**Calculated density, elastic constant C11 and shear modulus of crystals that contain aluminium**

This table contains density, elastic constant C11 and shear modulus of 9 crystals that contain aluminium. The values come from MACE-MPA-0 calculations run in MACE.

```
crystal	structure	density (g/cm³)	C11 (GPa)	shear modulus (GPa)
Ti4AlInN2	P-6m2	5.4	273	97.16
Al2NiCuRu2	P4mm	8.1	262	89.14
AlPb2SbO6	P4/mmm	8.6	263	88.02
YbLuAl2O6	P-3m1	7.1	210	64.30
TiAl2Ni	Heusler	4.8	200	58.56
Al3CuPtIr	P4mm	10.7	201	46.97
Al2CuRh	Heusler	6.9	186	46.48
LiGdAl3	I4mm	4.2	102	36.48
AlInAs2	R3m	4.6	104	25.18
```

A higher elastic constant C11 mostly goes with a higher shear modulus in this table. The tendency does not hold for AlPb2SbO6 compared with Al2NiCuRu2. With elastic constant C11 values of 263 GPa and 262 GPa, their shear moduli are 88.02 GPa and 89.14 GPa, so the shear modulus of AlPb2SbO6 is lower. The elastic constant C11 ranges from 102 GPa for LiGdAl3 to 273 GPa for Ti4AlInN2.